Computed values of mean nearest-neighbour distance, elastic constant C11, elastic constant C44 and elastic constant C12 for crystals of four elements

Calculations with SevenNet-l3i5 in SevenNet were carried out for 10 crystals of four elements, and the resulting mean nearest-neighbour distance, elastic constant C11, elastic constant C44 and elastic constant C12 are tabulated below.

```
crystal              mean nearest-neighbour distance (Å)  C11 (GPa)  C44 (GPa)  C12 (GPa)
Sr3NbAlO7 (I4mm)                                  2.0950     251.99         65       76.6
AlCoNiCu (I-4m2)                                  2.5313     241.32         99      182.6
Ba2TiCrO6 (P4/mmm)                                2.1673     241.17         97      110.8
Ca2TiMoO6 (Fm-3m)                                 2.1211     205.90          1      157.5
Sr3ZnFe2O6 (P4/mmm)                               2.1888     189.78         33      119.8
Al3InP2N2 (R3m)                                   2.0667     122.09         28       59.8
CdFePtPb (P4mm)                                   2.8174     104.37         16      107.8
NiCu2AuSn4 (P3m1)                                 2.6147     102.56         27       76.7
Mn2Cd2Te3Se (P3m1)                                2.8798      65.27          7       40.7
Cs2CuPBr6 (P4/mmm)                                2.8393      55.11         12       16.0
```

The mean nearest-neighbour distance and the elastic constant C11 are seen to move in opposite directions in most cases, so that crystals with a larger mean nearest-neighbour distance tend to show a lower elastic constant C11. Exceptions do occur. For AlCoNiCu, a mean nearest-neighbour distance of 2.5313 Å is found together with an elastic constant C11 of 241.32 GPa, and for Al3InP2N2, a mean nearest-neighbour distance of 2.0667 Å together with an elastic constant C11 of 122.09 GPa. Thus AlCoNiCu has the larger mean nearest-neighbour distance, but its elastic constant C11 is higher.